Calculated minimum direct gap and density of crystals that contain boron

The minimum direct gap and density of 8 crystals that contain boron follow, all computed in VASP with revTPSS.

| crystal | minimum direct gap (eV) | density (g/cm³) |
|---|---|---|
| LiAgB2O4 (I-4) | 3.30 | 4.863 |
| Al2GaBN4 (I-42m) | 3.00 | 4.194 |
| LiAgB2S4 (I-4) | 2.53 | 3.574 |
| BSbO4 (P3_121) | 2.49 | 4.720 |
| AlBP2 (R3m) | 1.60 | 2.588 |
| InBN2 (P3m1) | 0.58 | 6.047 |
| InBN2 (P-4m2) | 0.57 | 6.340 |
| B4SbP3 (Amm2) | 0.44 | 4.079 |

The density and the minimum direct gap show no clear relation here. Of all entries, AlBP2 shows the lowest density, 2.588 g/cm³, and InBN2 (P-4m2) the highest density, 6.340 g/cm³.